**Calculated minimum direct gaps, crystals that contain oxygen**

The table covers 10 crystals that contain oxygen. Their minimum direct gaps were not measured but calculated, using RPBE as implemented in SIESTA. Relaxed structures were taken from prior r2SCAN calculations. Mean atomic masses were taken from the formulas, not from the calculations.

| crystal | minimum direct gap (eV) | mean atomic mass (u) |
|---|---|---|
| MgHfAl2O6 (P4/mmm) | 3.27 | 35 |
| MgZnO2 (C2/m) | 2.70 | 30 |
| W3MoO12 (P4/mmm) | 0.20 | 52 |
| HfO2 (P2_1/c) | 4.17 | 70 |
| ScTaO4 (C2/c) | 3.86 | 48 |
| B6O (R-3m) | 1.98 | 12 |
| Sr2VIrO6 (I4/m) | 0.27 | 51 |
| ZrHf2SnO8 (R3m) | 3.13 | 58 |
| KCuO (I4/mmm) | 1.44 | 40 |
| Sc2O3 (P-3m1) | 3.88 | 28 |

Of all entries, HfO2 had the largest minimum direct gap, at 4.17 eV, and W3MoO12 the smallest, at 0.20 eV. In this set, the minimum direct gap did not follow the mean atomic mass in any clear way. The 3 crystals that contain hafnium had a mean minimum direct gap of 3.52 eV, the others one of 2.05 eV.